Calculated density of states near the Fermi level and density of crystals that contain silicon

The following table gives calculated values for 8 crystals that contain silicon: the density of states near the Fermi level and density, obtained with PBEsol in VASP. The mean atomic mass in the table is fixed by the formula of each crystal, so no calculation is needed for it.

```
crystal            mean atomic mass (u)  DOS within 0.2 eV of the Fermi level (states/eV per atom)  density (g/cm³)
Si3Sn2 (R-3m)                      64.3                                                        0.1            4.227
Cu3Si (Fm-3m)                      54.7                                                        0.2            7.808
CoW2Si3Ge3 (I4mm)                  81.0                                                        0.2            9.866
HfTaVSi6 (P2)                      64.3                                                        0.3            7.514
Co3NiSi4 (R3)                      43.5                                                        0.4            6.771
CoPtSi2 (P2_1)                     77.5                                                        0.4           10.357
Zr2Ta3Si2C3 (R3m)                  81.8                                                        0.5            9.694
Hf3Ni4Si (Pm)                      99.8                                                        0.6           11.405
```

As a tendency, a higher density goes with a higher mean atomic mass. A few crystals may depart from it. The trend does not hold for CoPtSi2 and Zr2Ta3Si2C3. Although CoPtSi2 has the higher density, 10.357 g/cm³ compared with 9.694 g/cm³, its mean atomic mass of 77.5 u is lower than that of Zr2Ta3Si2C3, 81.8 u. With a volume per atom of 14.00 Å³, the atoms of Zr2Ta3Si2C3 are spread more widely than those of CoPtSi2 at 12.43 Å³. This is why Zr2Ta3Si2C3 is the less dense of the two even though its atoms are heavier.